# Maximum gap near the Fermi level and maximum atomic spin moment of point defects in crystals that contain oxygen: calculated values

The following table covers 13 point defects in crystals that contain oxygen. The maximum gap near the Fermi level and maximum atomic spin moment given there were calculated in the unnamed code with DD-r2SCANH. The calculations used crystal structures that had previously been relaxed with HSE06.

```
crystal  crystal structure                      defect  max. gap near the Fermi level (eV)  max. spin moment of an atom (μB)
Al2O3                 Pbcn  Hg-doped, cell of 40 atoms                                4.58                             0.276
SrTiO3              I4/mcm  Rh-doped, cell of 40 atoms                                3.24                             2.399
ZrO2                Pca2_1  Ca-doped, cell of 24 atoms                                3.14                             0.658
AlAgO2              Pna2_1   P-doped, cell of 32 atoms                                1.94                             0.324
HfNb3O6                R-3  Br-doped, cell of 40 atoms                                1.36                             0.388
ZrSiO4            I4_1/amd   B-doped, cell of 48 atoms                                5.25                             0.211
NbGaO4                C2/m                      25% Zn                                3.21                             0.792
GeO2                P3_121   V-doped, cell of 27 atoms                                5.43                             0.820
ZnGa2O4             spinel  Se-doped, cell of 28 atoms                                3.31                             0.379
LiO               P6_3/mmc  Co-doped, cell of 72 atoms                                4.50                             1.938
Y2Si2O7               C2/m  Fe-doped, cell of 33 atoms                                3.69                             3.477
BaTiO3                Amm2  As-doped, cell of 40 atoms                                1.70                             0.425
LuVO4             I4_1/amd                     4.17% P                                2.46                             0.388
```

The maximum gap near the Fermi level does not follow the maximum atomic spin moment in any clear way here. The largest maximum atomic spin moment belongs to Fe-doped Y2Si2O7 (3.477 μB), and the smallest maximum atomic spin moment to B-doped ZrSiO4 (0.211 μB).